Using VASP, we computed the density of states near the Fermi level and substitution energy of 13 platinum-doped crystals that contain cobalt at the PBEsol level. The results are listed in the table.

```
crystal     crystal structure                      defect  DOS within 0.4 eV of the Fermi level (states/eV per atom)  substitution energy (eV)
Fe9Co7                  Pm-3m  Pt-doped, cell of 32 atoms                                                      0.760                       0.2
Co2Mo             cubic Laves  Pt-doped, cell of 24 atoms                                                      1.566                       0.2
CoNi2Si6                P-3m1  Pt-doped, cell of 36 atoms                                                      0.209                       0.1
NbCo2             cubic Laves  Pt-doped, cell of 24 atoms                                                      1.499                      −0.3
CoIrSi4                P4/mmm  Pt-doped, cell of 24 atoms                                                      0.300                      −0.1
Co3W                 P6_3/mmc  Pt-doped, cell of 24 atoms                                                      0.833                       0.0
CoNiSi4                P4/mmm  Pt-doped, cell of 24 atoms                                                      0.199                       0.3
MgCo2                P6_3/mmc  Pt-doped, cell of 36 atoms                                                      1.120                      −1.1
CoNi3Si8                 Pmmm  Pt-doped, cell of 24 atoms                                                      0.189                       0.1
Al3CoCu                  P3m1  Pt-doped, cell of 30 atoms                                                      0.337                      −1.6
Co2NiS4                spinel  Pt-doped, cell of 28 atoms                                                      0.510                       0.7
TaCo2             cubic Laves  Pt-doped, cell of 24 atoms                                                      1.371                      −0.2
Al6CoCu2Ag               P3m1  Pt-doped, cell of 30 atoms                                                      0.217                      −2.2
```

No systematic correlation between the density of states near the Fermi level and the substitution energy is apparent in these data. With a substitution energy of 0.7 eV, Pt-doped Co2NiS4 stands at the upper end of the range, while Pt-doped Al6CoCu2Ag, at −2.2 eV, marks the lower end. All defects considered are neutral, with energies given for atoms exchanged with the pure elements.